### Maximum gap near the Fermi level and maximum atomic spin moment for a set of point defects in crystals that contain selenium: calculated values

This section reports calculated maximum gap near the Fermi level and maximum atomic spin moment for 9 point defects in crystals that contain selenium. All values were obtained with PBEsol as implemented in Quantum ESPRESSO 7.5.

```
crystal     crystal structure                                                                defect  max. gap near the Fermi level (eV)  max. spin moment of an atom (μB)
ZnCdSeS                  Pmm2  Mn-doped, +0.75% biaxial strain in the (100) plane, cell of 32 atoms                                0.68                              4.00
SnSe2O6                P2_1/c                                                               4.17% N                                1.89                              0.57
MnCdSe2                  C2/m                                   Mn-on-Cd antisite, cell of 32 atoms                                0.23                              4.16
CdSeO3                   Pnma                                                              12.5% Sb                                1.98                              0.12
Li2H2SeO5                P2_1                                                                 10% N                                2.39                              0.54
VCu3Se4                 P-43m                                            Co-doped, cell of 32 atoms                                0.23                              1.55
SrLi4Se2I2             P4/mmm                             I vacancy (4-fold site), cell of 35 atoms                                1.47                              0.03
Al6Te2Se3S                  –                                     As-doped, sheet, cell of 36 atoms                                1.29                              0.19
Cd2SeS                  P-4m2                                                              12.5% Mn                                0.37                              4.04
```

For the 3 crystals that contain oxygen, the maximum gap near the Fermi level averages 2.09 eV. The corresponding figure for the other crystals is 0.71 eV. In general, the maximum atomic spin moment is smaller where the maximum gap near the Fermi level is larger, with some exceptions. One departure from the trend concerns Li2H2SeO5 with 10% N and the I vacancy in SrLi4Se2I2. With a maximum gap near the Fermi level of 2.39 eV, Li2H2SeO5 with 10% N lies above the I vacancy in SrLi4Se2I2 at 1.47 eV, but its maximum atomic spin moment, 0.54 μB, is larger than that of the I vacancy in SrLi4Se2I2, 0.03 μB.